### Data set: isotopically pure lattice thermal conductivity at 300 K and density of states near the Fermi level of crystals of space group P3m1

The unnamed code was used with r2SCAN to calculate the isotopically pure lattice thermal conductivity at 300 K and density of states near the Fermi level of the 6 crystals of space group P3m1 tabulated below. The mean atomic mass is not a calculated result. It follows directly from the chemical formula.

```
crystal     mean atomic mass (u)  lattice thermal conductivity at 300 K, single isotopes (W/(m K))  DOS within 0.2 eV of the Fermi level (states/eV per atom)
Ga2InSb2P                   88.1                                                               8.7                                                      0.073
GaInSbP                     84.3                                                               8.9                                                      0.108
Ga3BiP2                     80.0                                                               9.7                                                      0.096
GaIn2SbAs2                  95.2                                                               9.9                                                      0.056
Ga3SbAsP                    72.8                                                              23.1                                                      0.016
GaB2Sb3                     76.1                                                              47.0                                                      0.059
```

At 47.0 W/(m K), the isotopically pure lattice thermal conductivity at 300 K of GaB2Sb3 is the highest in the table, whereas that of Ga2InSb2P, at 8.7 W/(m K), is the lowest. Crystals with a higher isotopically pure lattice thermal conductivity at 300 K generally have a lower density of states near the Fermi level, although the pattern is not without exceptions. One counter-example is GaInSbP, whose isotopically pure lattice thermal conductivity at 300 K of 8.9 W/(m K) is higher than the 8.7 W/(m K) of Ga2InSb2P. Even so, its density of states near the Fermi level is higher, at 0.108 states/eV per atom compared with 0.073 states/eV per atom.